Results for single layers: band gap, in-plane Young's modulus, mean nearest-neighbour distance and work function

This table records the band gap, in-plane Young's modulus, mean nearest-neighbour distance and work function obtained for 6 single layers. All values were calculated with PBE in VASP.

<table>
<tr><th>crystal</th><th>band gap (eV)</th><th>in-plane Young's modulus (N/m)</th><th>mean nearest-neighbour distance (Å)</th><th>work function (eV)</th></tr>
<tr><td>IrO2</td><td>0.0</td><td>130.7</td><td>2.0313</td><td>6.4</td></tr>
<tr><td>SnTe2</td><td>0.0</td><td>17.6</td><td>2.9789</td><td>5.2</td></tr>
<tr><td>FeI2</td><td>0.0</td><td>29.1</td><td>2.8252</td><td>5.0</td></tr>
<tr><td>Si</td><td>0.0</td><td>71.0</td><td>2.2524</td><td>4.6</td></tr>
<tr><td>Ta2Te2C</td><td>0.0</td><td>192.0</td><td>2.4950</td><td>4.2</td></tr>
<tr><td>TiCl2</td><td>0.0</td><td>52.4</td><td>2.4823</td><td>4.1</td></tr>
</table>

In-plane Young's modulus and mean nearest-neighbour distance tended to move in opposite directions: where the in-plane Young's modulus was higher, the mean nearest-neighbour distance was mostly smaller. Ta2Te2C and Si did not follow this tendency. Ta2Te2C had the higher in-plane Young's modulus of the two (192.0 N/m against 71.0 N/m), but its mean nearest-neighbour distance of 2.4950 Å was larger than the 2.2524 Å of Si. Of all entries, the in-plane Young's modulus of Ta2Te2C was highest (192.0 N/m), and that of SnTe2 was lowest (17.6 N/m).